The table holds calculated Debye temperature, longitudinal speed of sound and minimum optical phonon frequency of 9 crystals that contain titanium. Method: PET-OMat-S. Program: UPET 0.3.1. Unlike the other values, the mean atomic mass is fixed by the formula.

| crystal | structure | elastic Debye temperature (K) | mean atomic mass (u) | longitudinal speed of sound (km/s) | min. optical phonon at Γ (cm⁻¹) |
|---|---|---|---|---|---|
| HfTi3C4 | C2/m | 698.2 | 46.27 | 7.954 | 186.9 |
| Zr2TiMoB8 | Pmmm | 914.1 | 34.40 | 9.356 | 175.0 |
| HfTi2N | Cmmm | 424.6 | 72.06 | 5.541 | 146.5 |
| TiTaMo | Imma | 327.7 | 108.26 | 5.203 | 130.9 |
| TiCo4Ir2W | Amm2 | 438.8 | 106.48 | 5.524 | 103.0 |
| Zr2TiNbN4 | P4/mmm | 631.2 | 47.41 | 7.809 | 102.1 |
| ZrTiPt2Si2 | Pmn2_1 | 392.1 | 97.57 | 5.441 | 79.7 |
| NaTiIN | R3m | 321.1 | 52.94 | 4.632 | 76.8 |
| HfTiNbRuN4 | P2/m | 502.1 | 59.55 | 6.575 | -155.5 |

Sorted by longitudinal speed of sound, the crystals show a mostly rising Debye temperature. A crystal with a higher longitudinal speed of sound usually has a higher Debye temperature. HfTi2N does not follow this. Its longitudinal speed of sound is higher than that of TiCo4Ir2W, 5.541 km/s against 5.524 km/s. Yet its Debye temperature is lower: 424.6 K against 438.8 K. Zr2TiMoB8 has the highest longitudinal speed of sound in the table, 9.356 km/s. The lowest longitudinal speed of sound belongs to NaTiIN, with 4.632 km/s. Split the table by whether the crystals contain zirconium. The 3 that do have a mean longitudinal speed of sound of 7.535 km/s. The others have a mean of 5.905 km/s. Phonon frequencies are listed in the table. A negative value marks an imaginary frequency. An imaginary frequency means that the structure is not stable in this form.